### Table of computed density and mean nearest-neighbour distance for crystals of space group P6_3/mmc that contain oxygen

Listed below are 12 crystals of space group P6_3/mmc that contain oxygen together with their density and mean nearest-neighbour distance. These quantities were computed with MACE-MPA-0+D3(BJ), and the calculations were run in MACE. Of the quantities listed, the mean atomic mass alone is taken from the formula and not from the calculations.

```json
[
  {"crystal": "LaAgO2", "mean atomic mass (u)": 69.7, "density (g/cm³)": 5.9, "mean nearest-neighbour distance (Å)": 2.156},
  {"crystal": "BaMnO3", "mean atomic mass (u)": 48.1, "density (g/cm³)": 5.6, "mean nearest-neighbour distance (Å)": 2.122},
  {"crystal": "LiNbO2", "mean atomic mass (u)": 33.0, "density (g/cm³)": 5.6, "mean nearest-neighbour distance (Å)": 2.142},
  {"crystal": "ScInO3", "mean atomic mass (u)": 41.6, "density (g/cm³)": 5.3, "mean nearest-neighbour distance (Å)": 2.086},
  {"crystal": "SrMnO3", "mean atomic mass (u)": 38.1, "density (g/cm³)": 5.1, "mean nearest-neighbour distance (Å)": 2.078},
  {"crystal": "AlCuO2", "mean atomic mass (u)": 30.6, "density (g/cm³)": 5.1, "mean nearest-neighbour distance (Å)": 1.876},
  {"crystal": "SrTiO3", "mean atomic mass (u)": 36.7, "density (g/cm³)": 4.9, "mean nearest-neighbour distance (Å)": 2.089},
  {"crystal": "ScGaO3", "mean atomic mass (u)": 32.5, "density (g/cm³)": 4.8, "mean nearest-neighbour distance (Å)": 1.978},
  {"crystal": "NaAgCO3", "mean atomic mass (u)": 31.8, "density (g/cm³)": 4.1, "mean nearest-neighbour distance (Å)": 1.697},
  {"crystal": "GeO2", "mean atomic mass (u)": 34.9, "density (g/cm³)": 2.7, "mean nearest-neighbour distance (Å)": 1.729},
  {"crystal": "SiO2", "mean atomic mass (u)": 20.0, "density (g/cm³)": 1.9, "mean nearest-neighbour distance (Å)": 1.611},
  {"crystal": "TiO2", "mean atomic mass (u)": 26.6, "density (g/cm³)": 1.8, "mean nearest-neighbour distance (Å)": 1.818}
]
```

Of all the entries, LaAgO2 shows the largest mean nearest-neighbour distance (2.156 Å), while SiO2 shows the smallest mean nearest-neighbour distance (1.611 Å). The density and the mean nearest-neighbour distance vary largely in the same direction: a higher density usually coincides with a larger mean nearest-neighbour distance. NaAgCO3 and TiO2 do not follow the tendency. The density is 4.1 g/cm³ for NaAgCO3 and 1.8 g/cm³ for TiO2, so higher for NaAgCO3, while the mean nearest-neighbour distance of NaAgCO3 (1.697 Å) is smaller than that of TiO2 (1.818 Å).